**Calculated defect formation energy and gap between filled and empty levels of point defects in crystals that contain tin**

The defect formation energy and gap between filled and empty levels given here for 8 point defects in crystals that contain tin were calculated, with PBE as the method and VASP as the code.

\begin{tabular}{lrrrr}
\hline
crystal & crystal structure & defect & defect formation energy (eV) & gap between filled and empty levels (eV) \\
\hline
Ge3Sn3N8 & P-6 & Sn vacancy, cell of 27 atoms & 7.561 & 0.067 \\
SnTe & rock salt & Cu interstitial, cell of 33 atoms & 1.095 & 0.000 \\
Si2GeSn & P-4m2 & Ge-on-Sn antisite, cell of 32 atoms & -0.272 & 0.128 \\
SiGe4SnN8 & P1 & Si-on-Ge antisite (site 3 of 4), cell of 28 atoms & -2.277 & 1.397 \\
Zn2SnO4 & spinel & Zn-on-Sn antisite, cell of 28 atoms & 3.050 & 0.000 \\
Si4Ge3Sn & R3m & Sn interstitial, cell of 33 atoms & 3.400 & 0.000 \\
Ge7Sn & Pmm2 & H interstitial, cell of 33 atoms & 1.133 & 0.000 \\
Sn2SeS3 & Ima2 & S interstitial, cell of 25 atoms & 1.019 & 0.222 \\
\hline
\end{tabular}

- As a rule, the gap between filled and empty levels tends to be smaller where the defect formation energy is higher.
- Against the tendency, the gap between filled and empty levels of the Sn vacancy in Ge3Sn3N8 is larger than that of the Cu interstitial in SnTe (0.067 eV against 0.000 eV), even though the Sn vacancy in Ge3Sn3N8 has the higher defect formation energy (7.561 eV against 1.095 eV).
- For the 3 entries that contain silicon, the gap between filled and empty levels averages 0.508 eV. The remaining entries average 0.058 eV.

All defects here are neutral. Their energies refer to atoms exchanged with the pure elements.